The table below lists band gaps for 7 crystals of space group Cm. These are calculated values, obtained with LAK using VASP. Before these calculations, the structures had been relaxed with a different method, r2SCAN. The average atomic mass is just a consequence of the composition, so it is not an output of the calculations.

```
crystal     band gap (eV)  mean atomic mass (u)
Si4SnC               0.00                 40.51
SiSn7                0.00                107.38
In6AsN5              0.00                 69.49
Al2GaIn5N8           1.25                 50.62
Sc4AsN3              1.63                 37.10
Si2GeC5              1.90                 23.61
GaAlP2               2.34                 39.66
```

On the whole, the band gap goes down as the mean atomic mass goes up: where the mean atomic mass is higher, the band gap is usually smaller. The trend does not hold everywhere. Al2GaIn5N8 has a higher mean atomic mass than Si4SnC (50.62 u vs. 40.51 u), and still its band gap (1.25 eV) is larger than that of Si4SnC (0.00 eV).